Each row below is one of 15 crystals of space group R3m, with its density of states near the Fermi level and Fermi velocity as calculated by FLEUR using PBEsol. Structure relaxation was done in an earlier step, using r2SCAN.

\begin{tabular}{lrr}
\hline
crystal & DOS within 0.2 eV of the Fermi level (states/eV per atom) & mean Fermi velocity (×10⁵ m/s) \\
\hline
Ti2SiN & 0.32 & 5.3 \\
Ti2AlN & 0.47 & 3.5 \\
ZrTiCN & 0.31 & 6.5 \\
CuSbS2 & 0.56 & 4.6 \\
PtGeTeS & 0.52 & 8.2 \\
TiCrSiC & 0.95 & 2.3 \\
GePb2C & 0.25 & 5.6 \\
TiTaC & 0.69 & 3.6 \\
ZrPbPI & 0.64 & 2.3 \\
TaNbSiC & 0.67 & 4.8 \\
NbVSiC & 0.92 & 3.4 \\
ZrTiC & 0.56 & 3.2 \\
HfMoCN & 0.39 & 5.2 \\
GaMo2C & 0.53 & 4.5 \\
HfTiSiC & 0.41 & 4.7 \\
\hline
\end{tabular}

There is a general trend in the table for the density of states near the Fermi level to be lower where the Fermi velocity is higher. One exception is TaNbSiC. Its Fermi velocity is higher than that of Ti2AlN (4.8 ×10⁵ m/s against 3.5 ×10⁵ m/s), yet its density of states near the Fermi level is higher (0.67 states/eV per atom against 0.47 states/eV per atom).